### Reading a table of volume per atom and density of states near the Fermi level for crystals of space group R-3

We calculated the volume per atom and density of states near the Fermi level of 8 crystals of space group R-3 with PBE, running the calculations in CP2K. The table gathers the results. The mean atomic mass is listed for convenience. It is taken from the formula, not from the calculations.

| crystal | volume per atom (Å³) | DOS within 0.2 eV of the Fermi level (states/eV per atom) | mean atomic mass (u) |
|---|---|---|---|
| LiPtF6 | 13.33 | 1.014 | 39.50 |
| Y2PtSnO6 | 14.38 | 0.550 | 58.76 |
| TiFeO3 | 10.51 | 0.428 | 30.34 |
| La2PtSnO6 | 14.39 | 0.423 | 68.76 |
| Sb | 32.13 | 0.375 | 121.76 |
| ZnBiF6 | 17.13 | 0.270 | 48.54 |
| Ge | 21.80 | 0.138 | 72.63 |
| Li2TaNbSe6 | 22.15 | 0.120 | 76.16 |

Scanning the density of states near the Fermi level column, you will find the largest value for LiPtF6, at 1.014 states/eV per atom, and the smallest for Li2TaNbSe6, at 0.120 states/eV per atom. Sort the rows by volume per atom and the density of states near the Fermi level mostly drops as you go, so a larger volume per atom usually means a lower density of states near the Fermi level. Sb and Ge run against this tendency. Sb has the larger volume per atom of the two (32.13 Å³ and 21.80 Å³), while its density of states near the Fermi level is higher (0.375 states/eV per atom and 0.138 states/eV per atom). Splitting the table helps here. Crystals that contain platinum, 3 in all, average 0.662 states/eV per atom in density of states near the Fermi level, and the rest average 0.266 states/eV per atom.

With PBE, calculated volumes are usually a little too large, and the densities are therefore slightly too low.